## Calculated formation energy, mean nearest-neighbour distance and maximum zone-centre phonon frequency without LO shift of crystals of space group I-42d

For 14 crystals of space group I-42d, we calculated formation energy, mean nearest-neighbour distance and maximum zone-centre phonon frequency without LO shift with PBEsol, using the unnamed code. The results are given in the following table. Note on the table: the mean atomic mass follows from the formula and is not an output of the calculations.

| crystal | formation energy (eV/atom) | mean nearest-neighbour distance (Å) | mean atomic mass (u) | max. phonon at Γ, no LO shift (cm⁻¹) |
|---|---|---|---|---|
| AgInTe2 | -0.2207 | 2.762 | 119.5 | 164.9 |
| Lu2SnTe | -0.3277 | 2.897 | 149.1 | 166.3 |
| YCuTe2 | -0.6264 | 2.672 | 101.9 | 181.3 |
| InAgSe2 | -0.3705 | 2.607 | 95.2 | 203.2 |
| TlCuSe2 | -0.2039 | 2.465 | 106.5 | 203.5 |
| GeSnAs2 | 0.1375 | 2.555 | 85.3 | 247.9 |
| Cd2SeS | -0.6039 | 2.552 | 84.0 | 276.6 |
| ScCuSe2 | -0.9364 | 2.446 | 66.6 | 281.8 |
| Hf2AlPt2Sb | -0.9886 | 2.656 | 149.3 | 300.6 |
| CdGeP2 | -0.1002 | 2.387 | 61.7 | 377.7 |
| SiSnAs2 | 0.0877 | 2.496 | 74.2 | 388.9 |
| GaAlP2 | -0.4913 | 2.361 | 39.7 | 439.2 |
| SiPbP2 | -0.0264 | 2.419 | 74.3 | 491.8 |
| CuBSe2 | -0.1314 | 2.149 | 58.1 | 583.0 |

Among these crystals, CuBSe2 has the highest maximum zone-centre phonon frequency without LO shift (583.0 cm⁻¹), while AgInTe2 has the lowest (164.9 cm⁻¹). There is a general tendency for the mean nearest-neighbour distance to be smaller in crystals whose maximum zone-centre phonon frequency without LO shift is higher.

Not every pair follows the rule. For Hf2AlPt2Sb the maximum zone-centre phonon frequency without LO shift is 300.6 cm⁻¹ and for TlCuSe2 it is 203.5 cm⁻¹, yet the mean nearest-neighbour distance of Hf2AlPt2Sb (2.656 Å) is larger than that of TlCuSe2 (2.465 Å). A further exception appears for SiSnAs2 and ScCuSe2. Here SiSnAs2 has a higher maximum zone-centre phonon frequency without LO shift, 388.9 cm⁻¹ compared with 281.8 cm⁻¹, but a mean nearest-neighbour distance that is larger, 2.496 Å compared with 2.446 Å. Averaged over the 3 crystals that contain tellurium, the maximum zone-centre phonon frequency without LO shift is 170.8 cm⁻¹. For the remaining crystals the average is 344.9 cm⁻¹.